A computational survey of ionisation energy, band gap and electron affinity in sheets that contain hafnium

We report the ionisation energy, band gap and electron affinity of 7 sheets that contain hafnium, calculated at the LDA level with GPAW with local orbitals. The calculations employ structures relaxed in advance with PBE+D3(BJ).

\begin{tabular}{lrrrr}
\hline
crystal & form & ionisation energy (eV) & band gap (eV) & electron affinity (eV) \\
\hline
HfO2 & single layer & 8.425 & 4.7 & 3.74 \\
HfS2 & 3 layers & 6.485 & 0.9 & 5.60 \\
Hf2TiS6 & 2 layers & 6.281 & 0.4 & 5.92 \\
HfSeS & 3 layers & 5.868 & 0.3 & 5.58 \\
ZrHfSe3S & 2 layers & 5.808 & 0.2 & 5.57 \\
HfSe2 & 4 layers & 5.634 & 0.2 & 5.45 \\
ZrHfSe4 & single layer & 5.632 & 0.2 & 5.40 \\
\hline
\end{tabular}

Of the crystals considered, HfO2 has the highest ionisation energy, at 8.425 eV, whereas ZrHfSe4 has the lowest, at 5.632 eV. On the whole, the data show a positive tendency, with a larger band gap mostly found alongside a higher ionisation energy. Among the 4 crystals that contain selenium, the mean ionisation energy is 5.736 eV. The remaining crystals have a mean of 7.064 eV.